Calculations with r2SCAN+rVV10, carried out in VASP, provide the distance to the site's neighbours and change in volume per atom of the 8 iron-doped crystals that contain sulfur listed below.

\begin{tabular}{lrrrr}
\hline
crystal & crystal structure & defect & mean distance to neighbours (Å) & change in volume (\%) \\
\hline
Pt4Se7S & Pm & Fe-doped, cell of 24 atoms & 2.3795 & -5.4 \\
PtS2 & CdI2 type & Fe-doped, cell of 27 atoms & 2.3078 & -3.7 \\
Pt2Se3S & P3m1 & Fe-doped, cell of 24 atoms & 2.3838 & -3.6 \\
HfSnS4 & P-3m1 & Fe-doped, cell of 24 atoms & 2.3860 & -2.7 \\
VPtS4 & P-3m1 & Fe-doped, cell of 24 atoms & 2.2814 & -1.9 \\
NbMoSe3S & P3m1 & Fe-doped, cell of 36 atoms & 2.4666 & -0.7 \\
Mo2Te2SeS & P3m1 & Fe-doped, cell of 24 atoms & 2.6491 & -0.4 \\
W2Mo2Se7S & P3m1 & Fe-doped, cell of 36 atoms & 2.5139 & -0.1 \\
\hline
\end{tabular}

- The largest distance to the site's neighbours in the table belongs to Fe-doped Mo2Te2SeS (2.6491 Å). The smallest belongs to Fe-doped VPtS4 (2.2814 Å).
- In general, crystals with a larger distance to the site's neighbours also have a larger change in volume per atom, although the relation is not strict.
- This does not hold for Fe-doped Pt4Se7S and Fe-doped VPtS4. The distance to the site's neighbours is 2.3795 Å for Fe-doped Pt4Se7S and 2.2814 Å for Fe-doped VPtS4, whereas the change in volume per atom is -5.4 % for Fe-doped Pt4Se7S and -1.9 % for Fe-doped VPtS4, so that the change in volume per atom of Fe-doped Pt4Se7S is smaller.